Volume per atom, elastic constant C13, bulk modulus and density of crystals of two elements

The table lists the volume per atom, elastic constant C13, bulk modulus and density of 14 crystals of two elements, calculated with rev-vdW-DF2 in CP2K 2026.2.

| crystal | volume per atom (Å³) | C13 (GPa) | bulk modulus (GPa) | density (g/cm³) |
|---|---|---|---|---|
| WC (wurtzite) | 12.5 | 223.78 | 272.7 | 13.0 |
| Sb2S3 (R-3m) | 24.6 | 23.71 | 40.8 | 4.6 |
| IrO2 (rutile) | 10.7 | 197.97 | 283.4 | 11.6 |
| NbB2 (P6/mmm) | 9.2 | 193.20 | 287.0 | 6.9 |
| GeO2 (rutile) | 9.8 | 144.59 | 201.2 | 5.9 |
| ScB2 (P6/mmm) | 9.9 | 71.07 | 192.3 | 3.7 |
| WO2 (rutile) | 11.0 | 161.31 | 299.4 | 10.8 |
| PtPb (NiAs type) | 23.5 | 64.63 | 92.4 | 14.2 |
| SnS2 (CdI2 type) | 23.2 | 18.69 | 37.6 | 4.4 |
| PdPb (NiAs type) | 23.3 | 63.14 | 78.5 | 11.2 |
| InSe (R3m) | 30.4 | 13.25 | 26.2 | 5.3 |
| CsSr4 (R-3m) | 60.2 | 1.94 | 8.6 | 2.7 |
| HgCl (I4/mmm) | 27.9 | 17.78 | 22.1 | 7.0 |
| Ti2Si (R-3m) | 17.3 | 90.01 | 103.2 | 4.0 |

Crystals with a higher bulk modulus mostly have a higher elastic constant C13. Compare WO2 and WC: the bulk modulus is 299.4 GPa against 272.7 GPa, the elastic constant C13 161.31 GPa against 223.78 GPa, so WO2 combines a higher bulk modulus with an elastic constant C13 that is lower.